### Volume per atom and formation energy for crystals of space group I4/mmm

The data cover 12 crystals of space group I4/mmm. Their volume per atom and formation energy were computed in Quantum ESPRESSO 7.5 at the PBEsol level.

| crystal | volume per atom (Å³) | formation energy (eV/atom) |
|---|---|---|
| Cs2SnBr4Cl2 | 33.74 | -1.48 |
| Ba2CuI2Cl4 | 32.72 | -1.67 |
| CaLi2 | 27.11 | 0.01 |
| Na5Cl4F | 22.19 | -1.91 |
| TlO | 20.18 | -0.68 |
| CaPd2P2 | 16.30 | -0.92 |
| InPd3 | 15.63 | -0.47 |
| Ba2FeF6 | 15.08 | -3.19 |
| HfV2Co2 | 14.12 | 0.06 |
| Al3Os2 | 13.60 | -0.45 |
| Sr2RuO4 | 13.30 | -2.20 |
| Ti2Nb3N5 | 10.06 | -1.52 |

Knowing the volume per atom of a crystal here gives no clear hint about its formation energy. The largest value of the formation energy is 0.06 eV/atom, for HfV2Co2. The smallest is -3.19 eV/atom, for Ba2FeF6.